Calculations with vdW-DF-cx in SIESTA 5.4.2 gave the density of states near the Fermi level and work function shown here. The set covers 11 films with (100) faces. The crystal structures were relaxed beforehand with PBE.

```
crystal        crystal structure    film  DOS within 0.2 eV of the Fermi level (states/eV per atom)  work function (eV)
WMo(100)                    Cmmm  11.1 Å                                                      0.899                3.51
HfWO4(100)                 I-4m2   6.0 Å                                                      0.422                3.79
In4CuAg(100)                I422  13.7 Å                                                      0.446                3.83
LaIr2Si2(100)             I4/mmm   4.1 Å                                                      0.720                3.86
Al4CuIr(100)                I422  12.1 Å                                                      0.404                4.16
YFe2B2(100)               I4/mmm   7.2 Å                                                      0.655                4.22
InNi2Bi(100)              Pmn2_1   6.1 Å                                                      0.776                4.23
Al4RuMo(100)                Cmmm   4.5 Å                                                      0.925                4.28
TiNiSi2(100)              Pmn2_1   3.8 Å                                                      0.623                4.42
Pd4S(100)                P-42_1c   7.8 Å                                                      0.729                5.00
VO2(100)                P4_2/mnm   6.9 Å                                                      0.414                5.73
```

The density of states near the Fermi level is highest for Al4RuMo(100) and lowest for Al4CuIr(100). The two values are 0.925 states/eV per atom and 0.404 states/eV per atom. Sorting by density of states near the Fermi level does not sort the work function in any clear way. LaIr2Si2(100) and Pd4S(100) nearly match in density of states near the Fermi level (0.720 states/eV per atom, 0.729 states/eV per atom). In work function they are well apart (3.86 eV, 5.00 eV).